# Computed density, mean nearest-neighbour distance, band gap and formation energy for crystals that contain magnesium

Listed here are 21 crystals that contain magnesium together with their density, mean nearest-neighbour distance, band gap and formation energy, which were computed with PBEsol using VASP.

\begin{tabular}{lrrrr}
\hline
crystal & density (g/cm³) & mean nearest-neighbour distance (Å) & band gap (eV) & formation energy (eV/atom) \\
\hline
MgHgBi (half-Heusler) & 8.65 & 3.00 & 0.0 & -0.0390 \\
BaYbMg4Bi4 (C2/m) & 6.60 & 3.00 & 0.3 & -0.5947 \\
Na2Mg2SbAs (Pccm) & 3.24 & 2.87 & 1.0 & -0.5568 \\
Mg3Ag13 (P4mm) & 9.09 & 2.86 & 0.0 & -0.1340 \\
MgHg2PbTe4 (R3m) & 6.43 & 2.85 & 0.2 & -0.2804 \\
MgAg6P4 (P-6m2) & 7.14 & 2.62 & 0.0 & 0.1170 \\
Mg2Hg3Se5 (Imm2) & 6.24 & 2.60 & 0.2 & -0.5915 \\
Mg3ZnSe4 (P3m1) & 3.74 & 2.52 & 1.9 & -1.0674 \\
MgAg2SiSe4 (I-4) & 4.94 & 2.41 & 1.0 & -0.4852 \\
Y4MgP4O (P-43m) & 4.12 & 2.30 & 0.0 & -1.4750 \\
Mg2AsP7 (P1) & 2.86 & 2.28 & 0.3 & -0.2968 \\
Mg2CuAuF6 (Fm-3m) & 5.96 & 2.11 & 0.0 & -2.1712 \\
MgMoN2 (P-6m2) & 6.22 & 2.10 & 0.0 & -0.6315 \\
K2MgTiO4 (Pmm2) & 3.55 & 2.10 & 0.5 & -2.2753 \\
MgBi2O6 (Pmn2\_1) & 7.42 & 2.09 & 0.3 & -1.2279 \\
MgAlIn3CdO8 (R3m) & 6.01 & 2.03 & 1.6 & -1.9730 \\
MgZnSn4O10 (Amm2) & 5.72 & 2.02 & 1.3 & -1.8149 \\
Li2MgTa2O7 (I4/mmm) & 6.14 & 2.02 & 2.1 & -2.6105 \\
MgHgNF (P3m1) & 6.75 & 2.01 & 0.0 & -0.7899 \\
MgZn4CdO6 (P3) & 5.47 & 1.98 & 0.8 & -1.6105 \\
Mg3ZnSi2Sn2O12 (R3) & 5.14 & 1.88 & 3.1 & -2.3570 \\
\hline
\end{tabular}

The formation energy and the mean nearest-neighbour distance tend to rise together: where the formation energy is higher, the mean nearest-neighbour distance is mostly larger too. MgHgNF and Mg2CuAuF6 go against this: MgHgNF has the higher formation energy of the two (-0.7899 eV/atom against -2.1712 eV/atom), yet its mean nearest-neighbour distance is smaller (2.01 Å against 2.11 Å).